Volume per atom, density and Debye temperature for crystals of space group P4mm that contain tungsten: calculated values

For 16 crystals of space group P4mm that contain tungsten, we calculated volume per atom, density and Debye temperature with PET-OMat-S as implemented in UPET, and the results are collected below.

```json
[
  {"crystal": "TiTaW2", "volume per atom (Å³)": 16.7, "density (g/cm³)": 14.791, "elastic Debye temperature (K)": 259.1},
  {"crystal": "TaNbW2", "volume per atom (Å³)": 17.1, "density (g/cm³)": 15.559, "elastic Debye temperature (K)": 276.8},
  {"crystal": "TiAgRuW", "volume per atom (Å³)": 16.3, "density (g/cm³)": 11.226, "elastic Debye temperature (K)": 303.1},
  {"crystal": "Zr2TaWN2", "volume per atom (Å³)": 14.7, "density (g/cm³)": 10.823, "elastic Debye temperature (K)": 308.9},
  {"crystal": "HfNb2WN2", "volume per atom (Å³)": 13.6, "density (g/cm³)": 11.731, "elastic Debye temperature (K)": 336.8},
  {"crystal": "TiNiRuW", "volume per atom (Å³)": 14.3, "density (g/cm³)": 11.354, "elastic Debye temperature (K)": 357.1},
  {"crystal": "TiCuRuW", "volume per atom (Å³)": 14.4, "density (g/cm³)": 11.410, "elastic Debye temperature (K)": 363.3},
  {"crystal": "TiAlWMo", "volume per atom (Å³)": 15.9, "density (g/cm³)": 9.263, "elastic Debye temperature (K)": 385.1},
  {"crystal": "Ti2TaWN2", "volume per atom (Å³)": 12.5, "density (g/cm³)": 10.794, "elastic Debye temperature (K)": 417.4},
  {"crystal": "NbCrW2P2", "volume per atom (Å³)": 14.5, "density (g/cm³)": 10.944, "elastic Debye temperature (K)": 449.8},
  {"crystal": "Hf2WMoN4", "volume per atom (Å³)": 10.9, "density (g/cm³)": 13.173, "elastic Debye temperature (K)": 459.6},
  {"crystal": "CoNi2WSi8", "volume per atom (Å³)": 13.8, "density (g/cm³)": 5.884, "elastic Debye temperature (K)": 490.0},
  {"crystal": "TaCr2WN2", "volume per atom (Å³)": 11.0, "density (g/cm³)": 12.495, "elastic Debye temperature (K)": 512.0},
  {"crystal": "Nb2CrWN2", "volume per atom (Å³)": 12.0, "density (g/cm³)": 10.330, "elastic Debye temperature (K)": 533.2},
  {"crystal": "WMoP2O10", "volume per atom (Å³)": 12.1, "density (g/cm³)": 4.924, "elastic Debye temperature (K)": 541.5},
  {"crystal": "V2CrWN2", "volume per atom (Å³)": 10.5, "density (g/cm³)": 9.615, "elastic Debye temperature (K)": 556.6}
]
```

The volume per atom and the Debye temperature tend to move in opposite directions: where the volume per atom is larger, the Debye temperature is mostly lower. The tendency does not hold for NbCrW2P2 compared with HfNb2WN2. Although the volume per atom of NbCrW2P2 is larger, at 14.5 Å³ against 13.6 Å³, its Debye temperature of 449.8 K is higher than the 336.8 K of HfNb2WN2. Among the crystals that contain chromium, 4 in number, the mean Debye temperature is 512.9 K. For the other crystals it is 374.9 K.